**Results for gold-doped crystals: change in volume per atom and distance to the site's neighbours**

Below: change in volume per atom and distance to the site's neighbours for 16 gold-doped crystals, as calculated with EAM in LAMMPS.

```
crystal,crystal structure,defect,change in volume (%),mean distance to neighbours (Å)
Ni2Pd,I4/mmm,"Au-doped, cell of 27 atoms",1.94,2.633
Pd,fcc,"Au-doped, cell of 27 atoms",0.55,2.762
Fe7Ni,Im-3m,"Au-doped, cell of 32 atoms",0.78,2.524
NiCu6Pt,P4/mmm,"Au-doped, cell of 32 atoms",1.32,2.586
AlAg,P2/m,"Au-doped, cell of 32 atoms",-0.02,2.863
Al3Ag,C2/m,"Au-doped, cell of 36 atoms",0.10,2.861
FeNi,P4/mmm,"Au-doped, cell of 32 atoms",1.48,2.581
Al4Ag3,I4/mmm,"Au-doped, cell of 35 atoms",-0.17,2.872
NiPt,P4/mmm,"Au-doped, cell of 32 atoms",0.63,2.637
Fe2Co3Ni3,P-4m2,"Au-doped, cell of 32 atoms",1.52,2.567
NiPd,WC type,"Au-doped, cell of 36 atoms",1.11,2.708
FeNi3,I4/mmm,"Au-doped, cell of 32 atoms",1.55,2.560
Fe,fcc,"Au-doped, cell of 27 atoms",0.92,2.604
FeNi6Pt,Fm-3m,"Au-doped, cell of 32 atoms",1.34,2.531
Mg2AgPd,Cmmm,"Au-doped, +1.2% biaxial strain in the (110) plane, cell of 32 atoms",-0.09,3.078
Fe7Co,Im-3m,"Au-doped, cell of 32 atoms",0.94,2.522
```

The largest distance to the site's neighbours in the table was found for Au-doped Mg2AgPd, at 3.078 Å. The smallest distance to the site's neighbours was that of Au-doped Fe7Co, at 2.522 Å. The table showed a tendency for the change in volume per atom to be smaller in crystals whose distance to the site's neighbours was larger.

Against this tendency, the change in volume per atom of Au-doped Ni2Pd (1.94 %) was larger than that of Au-doped Fe7Ni (0.78 %), even though Au-doped Ni2Pd had the larger distance to the site's neighbours (2.633 Å against 2.524 Å). Au-doped Ni2Pd and Au-doped NiPt had nearly the same distance to the site's neighbours (2.633 Å and 2.637 Å) but clearly different values of change in volume per atom (1.94 % and 0.63 %).